**Table of formation energy, lattice parameter b and mean nearest-neighbour distance for crystals of space group P2/m that contain carbon**

What follows is a table of formation energy, lattice parameter b and mean nearest-neighbour distance for 14 crystals of space group P2/m that contain carbon, computed with r2SCAN in GPAW.

```
crystal     formation energy (eV/atom)  b (Å)  mean nearest-neighbour distance (Å)
TaNbW2C4                         -0.26   3.12                               2.1954
Ta2W2CN                          -0.43   3.06                               2.1334
VWCN                             -0.52   2.86                               2.1077
Ta8NbWC10                        -0.64   3.15                               2.2184
TiWCN                            -0.75   2.93                               2.1162
Hf2VC3                           -0.82   3.19                               2.2210
TiTaNb2C4                        -0.82   3.14                               2.2112
TiTa2NbC4                        -0.84   3.14                               2.2124
TiNbC2                           -0.90   3.12                               2.1770
Ti3TaNb2C6                       -0.92   3.12                               2.1777
Ti3Ta2NbC6                       -0.93   3.12                               2.1743
TiTaC2                           -0.95   3.12                               2.1763
ZrHf2C3                          -1.11   3.30                               2.3302
Ti8CN3                           -1.28   3.05                               2.0789
```

The mean nearest-neighbour distance and the lattice parameter b mostly move together in this table, with a larger mean nearest-neighbour distance usually meaning a larger lattice parameter b. Compare VWCN with Ti8CN3: the mean nearest-neighbour distance is 2.1077 Å for VWCN and 2.0789 Å for Ti8CN3, so VWCN has the larger mean nearest-neighbour distance. Even so, its lattice parameter b of 2.86 Å is smaller than the 3.05 Å of Ti8CN3.